Here 14 crystals of space group I4mm are set side by side by their elastic constant C11 and elastic constant C13. Every value was computed with MACE-MPA-0 using MACE 0.3.16.

```
crystal	C11 (GPa)	C13 (GPa)
Ca4BiPO	88	20.6
BaSr3Sb2O	75	20.7
Ca4BiSbO	90	23.6
BaSrNbO4	196	63.7
Al3CuRu	212	107.2
CoNiCu	301	135.8
ZrTi3NbN5	441	138.8
ZrTi3VN5	437	139.4
ZrTi3TaN5	449	151.8
NiCuRu	292	158.9
ZrHfVN3	415	164.7
AlFeMo	299	181.3
Co3IrRu	448	197.3
TaNbW3	506	208.5
```

BaSr3Sb2O has the lowest elastic constant C11 in the table (75 GPa), and TaNbW3 the highest (506 GPa). There is a general trend linking the two properties. Crystals whose elastic constant C11 is higher mostly have an elastic constant C13 that is higher too.

ZrTi3NbN5 and AlFeMo go against the tendency: ZrTi3NbN5 has the higher elastic constant C11 of the two (441 GPa against 299 GPa), while its elastic constant C13 is lower (138.8 GPa against 181.3 GPa). Replacing a single element with the next one down its group of the periodic table raises the elastic constant C11 at every step: ZrTi3VN5 437 GPa, ZrTi3NbN5 441 GPa, ZrTi3TaN5 449 GPa. Taken as a group, the 4 crystals that contain oxygen reach an average elastic constant C11 of 112 GPa, whereas the rest average 380 GPa.